# Distance to the site's neighbours and change in volume per atom in arsenic-doped crystals, computed values

We ran PBE+D3(BJ) calculations in CP2K for 11 arsenic-doped crystals. The table shows the resulting distance to the site's neighbours and change in volume per atom.

| crystal | crystal structure | defect | mean distance to neighbours (Å) | change in volume (%) |
|---|---|---|---|---|
| Bi5Sb3 | R3m | As-doped, cell of 32 atoms | 2.8502 | -0.8 |
| BiSb3Te5S | R3m | As-doped, cell of 40 atoms | 2.7939 | -1.4 |
| Te | P3_121 | As-doped, cell of 27 atoms | 2.7550 | -1.8 |
| SnSeS | P6_3mc | As-doped, +1.6% biaxial strain in the (0001) plane, cell of 24 atoms | 2.7118 | -3.1 |
| SiGeSn | P3m1 | As-doped, cell of 24 atoms | 2.6399 | 0.4 |
| CdTe | P3_121 | As-doped, cell of 24 atoms | 2.6209 | -1.9 |
| Ge | diamond | As-doped, cell of 32 atoms | 2.5254 | 0.9 |
| SiGe | P3m1 | As-doped, cell of 36 atoms | 2.4370 | 0.2 |
| SnGeSiC | R3m | As-doped, cell of 28 atoms | 2.2030 | -0.6 |
| Si3GeC2 | P3m1 | As-doped, cell of 24 atoms | 2.0877 | -0.1 |
| K3BiO3 | P2_13 | As-doped, cell of 28 atoms | 1.8210 | -1.9 |

We find no clear link between distance to the site's neighbours and change in volume per atom in this data. As-doped K3BiO3 has the smallest distance to the site's neighbours of all entries. As-doped Bi5Sb3 has the largest distance to the site's neighbours.